### Computed maximum gap near the Fermi level and distance to the site's neighbours, point defects in crystals that contain selenium

This table holds maximum gap near the Fermi level and distance to the site's neighbours of 9 point defects in crystals that contain selenium, each computed with r2SCAN+rVV10 using VASP.

```
crystal      crystal structure                                              defect  max. gap near the Fermi level (eV)  mean distance to neighbours (Å)
Mo4Te7Se                  P3m1                                            4.76% Sb                               0.223                            2.728
GeSb2Se4                     –                   Te-doped, sheet, cell of 28 atoms                               0.275                            2.964
PbSe                 rock salt                          As-doped, cell of 32 atoms                               0.316                            2.978
SnSb2Te2Se2                R3m                          Bi-doped, cell of 28 atoms                               0.344                            2.989
W4TeSe3S4                   Pm                                            12.5% Cr                               0.616                            2.403
Ge4TeSeS2                   Pm                                               25% N                               0.660                            1.923
GaSe                       R3m  12.5% Br, −1.5% biaxial strain in the (0001) plane                               0.848                            2.722
MgZnSe2                   P3m1                                              25% Ga                               1.581                            2.565
Bi2SeO5                   Aem2                          Hf-doped, cell of 32 atoms                               2.592                            2.064
```

- Where the distance to the site's neighbours is larger, the maximum gap near the Fermi level is smaller in most cases.
- Not every pair follows this. For Bi-doped SnSb2Te2Se2 the distance to the site's neighbours is 2.989 Å, for Mo4Te7Se with 4.76% Sb it is 2.728 Å, yet the maximum gap near the Fermi level of Bi-doped SnSb2Te2Se2, at 0.344 eV, is larger than the 0.223 eV of Mo4Te7Se with 4.76% Sb.
- Of all entries, Bi-doped SnSb2Te2Se2 has the largest distance to the site's neighbours at 2.989 Å, while Ge4TeSeS2 with 25% N has the smallest at 1.923 Å.